This table gives computed change in volume per atom, distance to the site's neighbours and substitution energy for 9 point defects in crystals that contain silicon. The calculations used PET-OMAD-S as implemented in UPET 0.3.1.

| crystal | crystal structure | defect | change in volume (%) | mean distance to neighbours (Å) | substitution energy (eV) |
|---|---|---|---|---|---|
| Si4GeSn3 | P-43m | Bi-doped, cell of 32 atoms | 2.44 | 2.72 | 0.9 |
| Pt4Si3Ge | Pm | Sb-doped, cell of 32 atoms | 2.23 | 2.80 | 1.2 |
| Si7Ge3 | R3m | Al-doped, cell of 30 atoms | 1.00 | 2.44 | 0.6 |
| Si4Ge | Cm | Al-doped, cell of 30 atoms | 0.93 | 2.43 | 0.5 |
| NbSi3C4 | P3m1 | B-doped, cell of 32 atoms | 0.69 | 2.06 | 1.2 |
| TiSiGe | Fdd2 | Ga-doped, cell of 36 atoms | 0.56 | 2.73 | 0.4 |
| SiAs2 | Pa-3 | Se-doped, cell of 24 atoms | 0.54 | 2.57 | -0.2 |
| Si2GeN4 | R3m | Al-doped, cell of 28 atoms | 0.24 | 1.86 | -0.9 |
| NiSi2 | Immm | Zn-doped, +2% biaxial strain in the (110) plane, cell of 24 atoms | -0.04 | 2.42 | -0.3 |

In most cases, the crystals with a larger change in volume per atom also have a higher substitution energy. Al-doped Si7Ge3 and B-doped NbSi3C4 run against this trend. Al-doped Si7Ge3 has the larger change in volume per atom (1.00 % against 0.69 %). Yet its substitution energy is lower (0.6 eV against 1.2 eV).

We consider neutral defects only. Their energies assume exchange of atoms with the pure elements.